This table gives calculated values of the ionisation energy, minimum direct gap and electron affinity for 8 films with (110) faces. The calculations were carried out with HSE06@PBE in GPAW. All structures had first been relaxed using PBEsol, and these calculations start from the relaxed geometries.

```
crystal        crystal structure                    film  ionisation energy (eV)  minimum direct gap (eV)  electron affinity (eV)
C(110)                   diamond        10.1 Å, H-capped                   3.634                      2.8                    0.80
Na2PS3(110)                 C2/m                  11.1 Å                   5.709                      4.3                    1.73
ZrSiSeO3(110)                  –  9 Å, Se at the surface                   5.786                      2.9                    3.36
In2SbAs(110)                   –  9 Å, As at the surface                   4.964                      1.1                    3.88
GeSe2(110)                 I-42d                  10.2 Å                   6.698                      2.3                    4.39
SnS2(110)                  I-42d                   8.1 Å                   7.272                      2.7                    4.57
SnSiO4(110)               C222_1                  15.3 Å                   9.653                      4.6                    5.31
SnO2(110)                 rutile                   6.7 Å                   9.113                      2.7                    6.49
```

Crystals with a larger electron affinity tend to have a higher ionisation energy as well, although the relation is not strict. Not every pair follows this rule. With 3.88 eV against 1.73 eV, In2SbAs(110) has a larger electron affinity than Na2PS3(110), but its ionisation energy is lower: 4.964 eV compared with 5.709 eV. Averaged over the 3 crystals that contain tin, the ionisation energy is 8.679 eV. For the remaining crystals the mean is 5.358 eV. Of all the entries, C(110) shows the lowest ionisation energy and SnSiO4(110) the highest, with values of 3.634 eV and 9.653 eV respectively.